Table of work function and density of states near the Fermi level for films with (100) faces

Calculated work function and density of states near the Fermi level of 19 films with (100) faces (PBE, CP2K 2026.2). All calculations used structures relaxed earlier with PBEsol.

```
crystal         crystal structure    film  work function (eV)  DOS within 0.2 eV of the Fermi level (states/eV per atom)
CoRuSi2(100)                 P2_1  13.7 Å                4.51                                                      0.466
TaNbN(100)                 P4/nmm   6.2 Å                3.65                                                      0.792
TaNbAsP(100)                 Imm2   8.4 Å                4.80                                                      0.606
TiPdSi2(100)               Pmn2_1   5.9 Å                4.61                                                      0.661
Ti2GaSeS2(100)                 C2   3.5 Å                4.06                                                      0.716
PdPtSiGe(100)              Pmn2_1   5.4 Å                4.61                                                      0.452
ZrTiSi2(100)               P2_1/m  15.4 Å                3.63                                                      0.512
TiTa(100)                    Cmmm   9.7 Å                3.52                                                      1.525
Ni2SiGe(100)               Pmn2_1   6.7 Å                4.74                                                      0.428
Hf2Mo2CN(100)                Cmmm   7.0 Å                3.74                                                      0.913
AlCoAg(100)                  I4mm   4.3 Å                3.93                                                      1.452
NiIrRuSi6(100)               Imm2   7.8 Å                4.89                                                      0.365
ZrTiSi3Ge(100)                 C2   6.5 Å                4.12                                                      0.595
InAu3(100)                   Pmmn   7.1 Å                4.86                                                      0.435
Ni7RuSi4(100)                C2/m  15.2 Å                4.35                                                      0.547
TiW4(100)                    C2/m  19.2 Å                4.45                                                      0.737
Hf3Ge2(100)                P4/mbm  10.7 Å                3.95                                                      0.794
Nb2C(100)                    Pnma  16.3 Å                3.30                                                      0.532
LaMnAs(100)                P4/nmm   8.0 Å                2.64                                                      0.852
```

Of all entries, TiTa(100) has the highest density of states near the Fermi level and NiIrRuSi6(100) the lowest density of states near the Fermi level, at 1.525 states/eV per atom and 0.365 states/eV per atom. Where the work function is larger, the density of states near the Fermi level is mostly lower. Compared with ZrTiSi2(100), TiW4(100) has the larger work function (4.45 eV against 3.63 eV), yet its density of states near the Fermi level of 0.737 states/eV per atom is higher than the 0.512 states/eV per atom of ZrTiSi2(100). The tendency fails for Hf3Ge2(100) and Nb2C(100) too: although the work function of Hf3Ge2(100) (3.95 eV) is larger than that of Nb2C(100) (3.30 eV), its density of states near the Fermi level (0.794 states/eV per atom) is higher than that of Nb2C(100) (0.532 states/eV per atom). Mean density of states near the Fermi level: 0.503 states/eV per atom for the 8 crystals that contain silicon, 0.850 states/eV per atom for the rest. The work function hardly separates AlCoAg(100) (3.93 eV) from Hf3Ge2(100) (3.95 eV), while the density of states near the Fermi level does, at 1.452 states/eV per atom and 0.794 states/eV per atom.